# Crystals of space group I4/mmm that contain nitrogen, calculated bulk modulus, elastic constant C44 and lattice parameter a

Below are bulk modulus, elastic constant C44 and lattice parameter a of 8 crystals of space group I4/mmm that contain nitrogen. All values were calculated with PET-OMat-S in UPET.

```
crystal,bulk modulus (GPa),C44 (GPa),a (Å)
Ta3Nb4N7,299.77,54.6,3.1036
Zr2Nb3N5,265.36,60.1,3.1910
Hf4NbN5,261.49,90.0,3.1929
Ti2CrN3,244.01,107.3,2.9758
YSc2GaN4,175.78,112.7,4.6587
Y2AlN3,142.14,121.1,3.3847
Zr2HfCN2,236.39,129.0,3.2619
YSc2AlN4,185.18,139.7,4.6150
```

Elastic constant C44 spans from 54.6 GPa for Ta3Nb4N7 to 139.7 GPa for YSc2AlN4. On the whole, bulk modulus runs against elastic constant C44: the higher the elastic constant C44, the lower the bulk modulus, with exceptions. One exception: the elastic constant C44 of Zr2HfCN2 is higher than that of YSc2GaN4, 129.0 GPa against 112.7 GPa, yet its bulk modulus, 236.39 GPa, is higher than 175.78 GPa. Elastic constant C44 averages 68.2 GPa over the 3 crystals that contain niobium and 122.0 GPa over the remaining ones.